## Calculated layer spacing, energy above the bulk and mean nearest-neighbour distance for sheets that contain iodine

The values in the following table, the layer spacing, energy above the bulk and mean nearest-neighbour distance of 20 sheets that contain iodine, were obtained from PET-MAD-S 1.6+D3(BJ) calculations in UPET.

```
crystal          form  layer spacing (Å)  energy above the bulk (J/m²)  mean nearest-neighbour distance (Å)
Be2PI        2 layers              6.658                          0.31                                2.186
TiIN         2 layers              8.890                          0.36                                2.271
ZnAl2P2I2    2 layers              6.069                          0.30                                2.390
Ga2Te2ICl    4 layers              7.639                          0.21                                2.447
CuI          3 layers              7.130                          0.32                                2.579
KYI2F2       2 layers             10.858                          0.65                                2.626
BiIO         3 layers              9.067                          0.28                                2.681
BiSbS2I2     2 layers             10.206                          0.51                                2.739
Tl2Pt4Bi3I3  2 layers              6.088                          0.45                                2.750
MgZnI4       2 layers              6.782                          0.23                                2.860
CdI2         4 layers              6.859                          0.23                                2.993
ThTe2I2      2 layers              7.402                          0.23                                3.011
CaCdI4       4 layers              6.926                          0.20                                3.032
BiSbI6       2 layers              6.945                          0.19                                3.037
BiI3         2 layers              6.941                          0.19                                3.089
MgPb3I8      2 layers              7.028                          0.18                                3.106
BiTeI        2 layers              7.018                          0.30                                3.114
LaI3         2 layers              7.078                          0.17                                3.185
SnPb3I8      2 layers              7.049                          0.18                                3.218
PbI2         4 layers              7.070                          0.19                                3.240
```

At 3.240 Å, the mean nearest-neighbour distance of PbI2 is the largest in the table. At the other end stands Be2PI, whose mean nearest-neighbour distance of 2.186 Å is the smallest. The mean nearest-neighbour distance and the energy above the bulk largely run against each other: a larger mean nearest-neighbour distance usually comes with a lower energy above the bulk. One exception is BiTeI, which has a larger mean nearest-neighbour distance than Ga2Te2ICl (3.114 Å against 2.447 Å) but a higher energy above the bulk (0.30 J/m² against 0.21 J/m²).